## Formation energy, band gap on the k-point mesh and volume per atom for crystals of space group I4/mmm

Below you will find 12 crystals of space group I4/mmm. Their formation energy, band gap on the k-point mesh and volume per atom were computed with PBE+U in VASP 6.6.1. A gap below 0.1 eV counts as zero.

\begin{tabular}{lrrr}
\hline
crystal & formation energy (eV/atom) & gap on the k-point mesh (eV) & volume per atom (Å³) \\
\hline
Cs2NiF4 & -2.710 & 5.42 & 19.28 \\
Cs2RbMn2F7 & -3.008 & 4.19 & 18.66 \\
Rb2KMn2F7 & -3.016 & 3.90 & 17.26 \\
K3CoF6 & -2.753 & 2.20 & 17.43 \\
K2NaMnF6 & -3.007 & 1.68 & 15.20 \\
Sr3V2O5F2 & -3.154 & 1.10 & 14.07 \\
Sr3V2O7 & -2.978 & 1.06 & 13.11 \\
Gd2Ti2Se2O5 & -3.200 & 0.18 & 16.32 \\
Ba2SrMn2O7 & -2.553 & 0.00 & 13.80 \\
EuYNi2B8 & -0.476 & 0.00 & 10.36 \\
Eu2GaOs5Si8 & -0.160 & 0.00 & 15.59 \\
Ba2V2AgO6 & -2.001 & 0.00 & 16.60 \\
\hline
\end{tabular}

Crystals with a larger volume per atom tend to have a larger band gap on the k-point mesh as well, though not in every case. Compare Ba2V2AgO6 with Sr3V2O5F2: Ba2V2AgO6 has a larger volume per atom (16.60 Å³ versus 14.07 Å³), and still its band gap on the k-point mesh of 0.00 eV is smaller than the 1.10 eV of Sr3V2O5F2.